## Calculated density, formation energy, longitudinal speed of sound and shear modulus for crystals of three elements

What this table holds is the density, formation energy, longitudinal speed of sound and shear modulus of 11 crystals of three elements. None of it is measured: every value comes from SevenNet-0 calculations run in SevenNet 0.13.0.

| crystal | structure | density (g/cm³) | formation energy (eV/atom) | longitudinal speed of sound (km/s) | shear modulus (GPa) |
|---|---|---|---|---|---|
| LuSc7Te | P-6 | 4.560 | −0.294 | 4.21 | 13.67 |
| Ta2NbC3 | Amm2 | 11.598 | −0.227 | 5.95 | 108.80 |
| NbNiSi | P4_222 | 6.379 | −0.203 | 5.94 | 26.73 |
| Hf4C3O | R-3m | 12.870 | −1.431 | 5.36 | 108.09 |
| TaZnO3 | cubic perovskite | 7.648 | −1.933 | 5.93 | 56.88 |
| FeCo2Ni | P3m1 | 9.324 | 0.069 | 5.69 | 85.02 |
| Ag3SbO4 | P-43n | 6.656 | −0.603 | 3.64 | 10.93 |
| Co2PtSi6 | P-3m1 | 6.353 | −0.475 | 5.47 | 19.84 |
| Ni3Sn2Bi2 | Cm | 9.963 | −0.128 | 3.30 | 18.18 |
| CsNbSe3 | cubic perovskite | 5.424 | −0.756 | 3.99 | 22.12 |
| TiNi2Sb | P6_3/mmc | 7.968 | −0.448 | 4.57 | 16.78 |

Of all the crystals here, the shear modulus is highest for Ta2NbC3 (108.80 GPa) and lowest for Ag3SbO4 (10.93 GPa). The longitudinal speed of sound and the shear modulus go the same way on the whole, in that the higher the one, the higher the other, as a rule rather than without fail. The tendency does not hold for every pair. NbNiSi has the higher longitudinal speed of sound (5.94 km/s against 5.36 km/s for Hf4C3O), yet its shear modulus of 26.73 GPa is lower than that of Hf4C3O, at 108.09 GPa. Another exception shows up when you put LuSc7Te next to Ni3Sn2Bi2. The longitudinal speed of sound of LuSc7Te is higher, 4.21 km/s to 3.30 km/s, while its shear modulus is lower, 13.67 GPa to 18.18 GPa. Ta2NbC3 and NbNiSi have nearly the same longitudinal speed of sound, 5.95 km/s and 5.94 km/s, yet their shear moduli are clearly apart, at 108.80 GPa and 26.73 GPa.